Minimum direct gaps calculated for crystals with the cubic perovskite structure

For 9 crystals with the cubic perovskite structure, the minimum direct gaps were computed at the r2SCANh level with VASP. The results are collected in the table. Structural relaxation was carried out in advance with PBEsol. No calculation is required for the mean atomic mass, which is determined by the formula.

| crystal | mean atomic mass (u) | minimum direct gap (eV) |
|---|---|---|
| RbCaBr3 | 73.05 | 5.790 |
| ZrSnO3 | 51.59 | 2.698 |
| BaZrO3 | 55.31 | 4.802 |
| CaTiO3 | 27.19 | 3.669 |
| PbZrO3 | 69.28 | 3.511 |
| RbCdBr3 | 87.52 | 2.700 |
| HfPbO3 | 86.74 | 3.571 |
| SnPbO3 | 74.78 | 4.117 |
| PbTiO3 | 60.61 | 2.627 |

Within this set of crystals, the minimum direct gap shows no evident dependence on the mean atomic mass. Of all entries, the minimum direct gap is largest for RbCaBr3 (5.790 eV) and smallest for PbTiO3 (2.627 eV).